Using GPAW, I obtained the ionisation energy and electron affinity of 13 films with (010) faces at the HSE06@PBE level. These calculated values are listed in the table. All calculations start from structures that I relaxed previously with r2SCAN.

```
crystal          crystal structure              film  ionisation energy (eV)  electron affinity (eV)
BaCl2(010)                    Pnma             4.7 Å                     8.8                     1.7
HfMoO5(010)                     Cm             9.6 Å                     8.1                     4.8
Ta2O5(010)                    Pmmn            19.5 Å                     6.8                     3.9
KCSN(010)                     Pbcm            16.4 Å                     6.6                     1.3
InAlN2(010)                 Pna2_1            10.0 Å                     6.3                     4.0
Al2GaAs2P(010)                Imm2            17.8 Å                     5.7                     4.0
NaHO(010)                   P2_1/m             5.1 Å                     5.6                     1.6
Ga3InAs2P2(010)                 Cm            10.0 Å                     5.5                     4.0
MgPbS2(010)                   Pmmn            11.4 Å                     5.0                     2.8
InI(010)                      Cmcm            12.4 Å                     5.0                     2.9
Si3Sn(010)                    Fmm2  14.5 Å, H-capped                     4.7                     3.6
BaSnS2(010)                 P2_1/c            12.1 Å                     4.3                     1.7
Ba3P4(010)                    Fdd2            18.3 Å                     3.2                     2.1
```

I see no systematic connection between the electron affinity and the ionisation energy in these data. I find a clear difference in electron affinity between Al2GaAs2P(010) and NaHO(010), 4.0 eV against 1.6 eV, even though their ionisation energies are close at 5.7 eV and 5.6 eV.